### Calculated density, lattice parameter a and band gap of crystals of space group I4/mmm that contain nitrogen

For 9 crystals of space group I4/mmm that contain nitrogen, the density, lattice parameter a and band gap below were calculated with WC using SIESTA.

| crystal | density (g/cm³) | a (Å) | band gap (eV) |
|---|---|---|---|
| Ti2N2O | 3.3 | 3.7653 | 0.55 |
| YSc2N3 | 4.9 | 3.2793 | 0.00 |
| Y2GaN3 | 6.1 | 3.3857 | 0.60 |
| Sc2GaN3 | 5.2 | 3.1320 | 0.35 |
| Sc2AlN3 | 4.2 | 3.1022 | 0.17 |
| Hf2N2O | 7.8 | 3.9717 | 1.82 |
| Zr2N2O | 4.3 | 3.9990 | 1.50 |
| Sc2BN3 | 3.8 | 3.2851 | 0.00 |
| Sc2InN3 | 5.8 | 3.2129 | 0.47 |

The lattice parameter a ranges from 3.1022 Å for Sc2AlN3 to 3.9990 Å for Zr2N2O. A larger lattice parameter a tends to go with a larger band gap. Against this, Sc2BN3 has a larger lattice parameter a than Sc2GaN3 (3.2851 Å against 3.1320 Å) but a smaller band gap (0.00 eV against 0.35 eV). Averaged over the 3 crystals that contain oxygen, the lattice parameter a is 3.9120 Å. Over the others it is 3.2329 Å. Down the group, the lattice parameter a changes without a steady direction: Sc2BN3 3.2851 Å, Sc2AlN3 3.1022 Å, Sc2GaN3 3.1320 Å, Sc2InN3 3.2129 Å.